Using PBEsol as implemented in GPAW, we computed the effective hole mass, minimum direct gap and formation energy of 13 crystals of space group Amm2 that contain sulfur. The table below summarizes these values. No calculation is needed for the mean atomic mass, which follows from the formula of each crystal.

```
crystal	mean atomic mass (u)	hole mass (mₑ)	minimum direct gap (eV)	formation energy (eV/atom)
Na5LiS6	26.2	0.93	1.6	-0.8514
Na2LiS3	24.8	0.87	1.5	-0.8663
KYHf2S6	67.7	0.81	1.2	-1.5480
HfTiPb2S6	83.3	0.60	1.0	-0.9579
ZrTiPb2S6	74.6	0.60	0.9	-0.9595
Zn3CdS4	54.6	0.42	1.8	-0.7189
HfCd2Cu4SnS8	64.5	0.31	0.4	-0.6013
MgCd3Se2S2	72.9	0.28	1.1	-0.7739
Ge2Pb4TeSe4S	120.8	0.21	0.5	-0.3438
Zn4Te2SeS	78.5	0.21	0.6	-0.5306
Mg2Pb4TeSe4S	112.7	0.17	0.5	-0.6609
Zn2Cd2Te2SeS	90.2	0.15	0.5	-0.4861
ZnCdHg2S4	88.4	0.12	0.3	-0.4583
```

There is a broad tendency for the formation energy to be lower in crystals whose effective hole mass is larger. The trend does not hold for Na5LiS6 and ZrTiPb2S6. Although the effective hole mass of Na5LiS6, 0.93 mₑ, is larger than that of ZrTiPb2S6, 0.60 mₑ, its formation energy is higher, at -0.8514 eV/atom against -0.9595 eV/atom. The same kind of exception also appears for Ge2Pb4TeSe4S and Zn2Cd2Te2SeS, where the larger effective hole mass belongs to Ge2Pb4TeSe4S (0.21 mₑ against 0.15 mₑ) and yet the formation energy of Ge2Pb4TeSe4S is higher, at -0.3438 eV/atom compared with -0.4861 eV/atom for Zn2Cd2Te2SeS. Averaged over the 5 crystals that contain selenium, the effective hole mass is 0.20 mₑ, compared with 0.58 mₑ for the remaining ones. The effective hole mass ranges from 0.12 mₑ for ZnCdHg2S4 up to 0.93 mₑ for Na5LiS6.